## Films that contain tellurium: surface energy and electron affinity

For each of 7 films that contain tellurium, the table gives surface energy and electron affinity. These are r2SCAN results obtained with the unnamed plane-wave code.

\begin{tabular}{lrrrr}
\hline
crystal & crystal structure & film & surface energy (J/m²) & electron affinity (eV) \\
\hline
CrIn2TeO8(010) & Cmmm & 3.4 Å & 0.922 & 6.1 \\
ThBaTe4(110) & C2/m & 11.4 Å & 0.524 & 3.6 \\
MgTe(11-20) & NiAs type & 6.3 Å & 0.511 & 4.2 \\
CuBiTeO(100) & P4/nmm & 4.0 Å & 0.324 & 3.7 \\
Zn4CdTeSe4(11-20) & R3m & 8.2 Å & 0.270 & 3.7 \\
CdTe(10-10) & wurtzite & 4.0 Å & 0.222 & 3.4 \\
MgZn2Hg2Te5(100) & I-4m2 & 4.5 Å & 0.204 & 3.5 \\
\hline
\end{tabular}

Of the crystals listed, CrIn2TeO8(010) has the highest surface energy and MgZn2Hg2Te5(100) the lowest. Electron affinity and surface energy tend to rise together: where electron affinity is larger, surface energy is mostly higher. The tendency does not hold for CuBiTeO(100) and ThBaTe4(110). Although the electron affinity of CuBiTeO(100) (3.7 eV) is larger than that of ThBaTe4(110) (3.6 eV), its surface energy (0.324 J/m²) is lower than that of ThBaTe4(110) (0.524 J/m²).